## Calculated density, formation energy and lattice parameter a for crystals of the Cu3Au type

All values in this table were calculated with PET-OMat-S, using UPET. It covers the density, formation energy and lattice parameter a of 11 crystals of the Cu3Au type.

```
crystal  density (g/cm³)  formation energy (eV/atom)  a (Å)
Zr3Al              5.930                     -0.2983  4.383
LaPt3             15.841                     -0.8514  4.234
MgAu3             14.365                     -0.4131  4.143
ZrZn3              7.073                     -0.2648  4.071
FeAg3              9.418                      0.3419  4.060
TiGa3              6.666                     -0.3180  4.001
PtRh3             14.517                     -0.0210  3.863
Cu3Au             12.024                     -0.0458  3.769
Co3Pt             12.684                     -0.0581  3.651
Co3Pd              9.702                      0.0626  3.646
Co3Ni              9.032                      0.0022  3.511
```

A higher formation energy mostly went together with a smaller lattice parameter a. The trend did not hold for FeAg3 compared with Co3Pt. Although FeAg3 had the higher formation energy (0.3419 eV/atom versus -0.0581 eV/atom), its lattice parameter a (4.060 Å) was larger than that of Co3Pt (3.651 Å).

Comparing Zr3Al with MgAu3 gave one more exception. For Zr3Al, the formation energy was higher (-0.2983 eV/atom as opposed to -0.4131 eV/atom), whereas the lattice parameter a was larger (4.383 Å as opposed to 4.143 Å). The formation energy showed no steady direction down the group: Co3Ni 0.0022 eV/atom, Co3Pd 0.0626 eV/atom, Co3Pt -0.0581 eV/atom.